Results for strontium vacancies: defect formation energy and outward shift of the neighbours

Calculations with PET-MAD-S 1.6 in UPET gave the defect formation energy and outward shift of the neighbours of 16 strontium vacancies. These values are collected in the table.

| crystal | crystal structure | defect | defect formation energy (eV) | mean outward shift of neighbours (Å) |
|---|---|---|---|---|
| SrCd2Sb2 | P-3m1 | Sr vacancy, cell of 44 atoms | 3.6 | −0.07 |
| Sr3Mg2Zr3 | P-4m2 | Sr vacancy (14-fold site), cell of 31 atoms | 0.4 | −0.04 |
| SrAg2 | Imma | Sr vacancy, cell of 23 atoms | 2.4 | −0.03 |
| SrAu5 | P6/mmm | Sr vacancy, cell of 53 atoms | 0.6 | −0.03 |
| SrCu2Sb2 | P4/nmm | Sr vacancy, cell of 29 atoms | 3.5 | −0.03 |
| Sr2Al7In | C222 | Sr vacancy, cell of 29 atoms | 2.9 | −0.02 |
| Sr2Pd4SbAs2P | P4mm | Sr vacancy (17-fold site), cell of 29 atoms | 3.5 | −0.01 |
| SrGa2Te4 | Cccm | Sr vacancy, cell of 27 atoms | 5.7 | −0.01 |
| BaSrSi4 | I-4m2 | Sr vacancy, cell of 29 atoms | 3.3 | 0.00 |
| KSrNbPO6 | F-43m | Sr vacancy, cell of 39 atoms | 1.9 | 0.02 |
| SrSnP | P4/nmm | Sr vacancy, cell of 23 atoms | 5.0 | 0.02 |
| SrGa2H2 | P-3m1 | Sr vacancy, cell of 29 atoms | 3.4 | 0.02 |
| SrN2 | I4/mmm | Sr vacancy, cell of 23 atoms | 0.7 | 0.04 |
| SrI2 | fluorite | Sr vacancy, cell of 23 atoms | 7.0 | 0.10 |
| Sr3Hg2 | P4/mbm | Sr vacancy (4-fold site), cell of 29 atoms | 0.9 | 0.19 |
| Sr2Sc2As2C | P-6m2 | Sr vacancy, cell of 27 atoms | 2.0 | 0.20 |

The table shows no clear relation between the outward shift of the neighbours and the defect formation energy. For the Sr vacancy in SrI2, the defect formation energy is 7.0 eV. No other crystal here reaches that. At the other end stands the Sr vacancy in Sr3Mg2Zr3, with 0.4 eV.